Results for crystals of space group Amm2 that contain rhodium: mean nearest-neighbour distance and formation energy

This table collects calculated mean nearest-neighbour distance and formation energy for 10 crystals of space group Amm2 that contain rhodium. The calculations used PBEsol and were carried out in VASP 6.6.1. The column for mean atomic mass is derived from the formula of each crystal and involves no calculation.

| crystal | mean atomic mass (u) | mean nearest-neighbour distance (Å) | formation energy (eV/atom) |
|---|---|---|---|
| Ba2Sr2RhIrO8 | 62.4 | 2.1570 | -2.027 |
| Al3NiPtRh | 72.9 | 2.5288 | -0.885 |
| TiAl3CoNiRh2 | 56.5 | 2.5310 | -0.787 |
| Ti3AlCoNiRh2 | 61.8 | 2.5715 | -0.625 |
| V3Rh5 | 83.4 | 2.6076 | -0.381 |
| V2CrRh5 | 83.6 | 2.6098 | -0.310 |
| RhRu7 | 101.3 | 2.6201 | -0.003 |
| Co7Rh | 64.4 | 2.4257 | 0.029 |
| RhMo7 | 96.8 | 2.5984 | 0.233 |
| Cu5RhMo2 | 76.6 | 2.5418 | 0.245 |

Crystals with a higher mean atomic mass tend to have a larger mean nearest-neighbour distance as well, though not without exception. One exception is Al3NiPtRh compared with Ti3AlCoNiRh2. Its mean atomic mass of 72.9 u exceeds the 61.8 u of Ti3AlCoNiRh2, while its mean nearest-neighbour distance of 2.5288 Å is smaller than the 2.5715 Å of Ti3AlCoNiRh2.